### Calculated density, mean nearest-neighbour distance and formation energy of crystals of space group P6_3/mmc

For 9 crystals of space group P6_3/mmc, the density, mean nearest-neighbour distance and formation energy were calculated with PBEsol, using SIESTA 5.4.2. The table collects the results. Unlike the other columns, the mean atomic mass comes from the chemical formula, not from the calculations.

```
crystal	density (g/cm³)	mean atomic mass (u)	mean nearest-neighbour distance (Å)	formation energy (eV/atom)
LiS	2.0	19.5	2.3812	-1.04
MgZn2	5.6	51.7	2.6583	-0.18
NaAuSe	7.3	99.6	2.7964	-0.48
Ni2Si	7.5	48.5	2.3137	-0.59
Co2Si	7.8	48.7	2.2928	-0.46
GaMo2C	8.7	68.4	2.2668	-0.20
InCu2	9.0	80.6	2.5787	0.10
SrAuBi	9.3	164.5	3.0480	-0.74
InAu2	15.0	169.6	2.7891	-0.12
```

SrAuBi has the largest mean nearest-neighbour distance in the table, 3.0480 Å, and GaMo2C has the smallest, at 2.2668 Å. There is a tendency for the mean nearest-neighbour distance to be larger in crystals whose mean atomic mass is higher. The tendency does not hold for GaMo2C and LiS. The mean atomic mass of GaMo2C is higher (68.4 u against 19.5 u), but its mean nearest-neighbour distance is smaller (2.2668 Å against 2.3812 Å).